# Crystals of space group P-3m1: shear modulus, longitudinal speed of sound and formation energy

So we have 7 crystals of space group P-3m1. For each, the table shows the shear modulus, longitudinal speed of sound and formation energy, calculated with PET-OMAD-S. The code was UPET.

| crystal | shear modulus (GPa) | longitudinal speed of sound (km/s) | formation energy (eV/atom) |
|---|---|---|---|
| Y3Zn2Ag | 28 | 3.99 | -0.35 |
| Sc3RhRu2 | 60 | 5.36 | -0.70 |
| Ba2SrHg3 | 15 | 2.42 | -0.55 |
| ZrMo3C2N2 | 161 | 7.81 | -0.35 |
| Hf2AlRu3 | 98 | 5.16 | -0.77 |
| HfMo2N3 | 115 | 6.55 | -0.80 |
| YGa2N3 | 77 | 6.49 | -0.63 |

Put the longitudinal speed of sound next to the shear modulus. Mostly, when one goes up, so does the other. The trend isn't perfect. Compare Sc3RhRu2 with Hf2AlRu3. Longitudinal speed of sound: 5.36 km/s and 5.16 km/s. Shear modulus: 60 GPa and 98 GPa. So Sc3RhRu2 has the higher longitudinal speed of sound, but its shear modulus is lower.

For the shear modulus, the two ends are ZrMo3C2N2 at 161 GPa and Ba2SrHg3 at 15 GPa. There are 3 crystals here that contain nitrogen. On average their shear modulus is 118 GPa, against 50 GPa for the remaining ones.